# Maximum gap near the Fermi level, maximum atomic spin moment and distance to the site's neighbours of point defects in crystals that contain indium

The table holds calculated maximum gap near the Fermi level, maximum atomic spin moment and distance to the site's neighbours. It covers 10 point defects in crystals that contain indium. The calculations used r2SCAN+rVV10 in the unnamed code.

| crystal | crystal structure | defect | max. gap near the Fermi level (eV) | max. spin moment of an atom (μB) | mean distance to neighbours (Å) |
|---|---|---|---|---|---|
| TaInO4 | P2/c | Zn-doped, cell of 24 atoms | 4.239 | 0.13 | 2.10 |
| ScAlGaInO6 | R3 | Hg-doped, cell of 40 atoms | 2.662 | 0.18 | 2.24 |
| AlGaIn2O6 | R3 | Hg-doped, cell of 40 atoms | 1.546 | 0.19 | 2.23 |
| In2O3 | R-3c | Fe-doped, cell of 40 atoms | 1.348 | 4.04 | 2.08 |
| GaInO3 | P6_3/mmc | 16.7% Pb | 1.087 | 0.20 | 2.33 |
| AlGa2In3N6 | P3m1 | Fe-doped, cell of 36 atoms | 0.385 | 3.59 | 2.01 |
| CuInS2 | I-42d | Cr-doped, cell of 40 atoms | 0.368 | 3.83 | 2.42 |
| AlIn3N4 | P-43m | Fe-doped, cell of 32 atoms | 0.354 | 3.61 | 1.98 |
| InN | wurtzite | Mn-doped, cell of 36 atoms | 0.315 | 3.41 | 1.99 |
| InSe | R3m | Cr-doped, cell of 28 atoms | 0.246 | 4.12 | 2.85 |

The largest maximum gap near the Fermi level belongs to Zn-doped TaInO4, at 4.239 eV. The smallest maximum gap near the Fermi level belongs to Cr-doped InSe, at 0.246 eV. In most cases a larger maximum gap near the Fermi level goes with a smaller maximum atomic spin moment. This is a tendency, not a law. Compare Fe-doped In2O3 and Mn-doped InN. The maximum gap near the Fermi level of Fe-doped In2O3 is larger: 1.348 eV against 0.315 eV. But its maximum atomic spin moment is larger: 4.04 μB against 3.41 μB.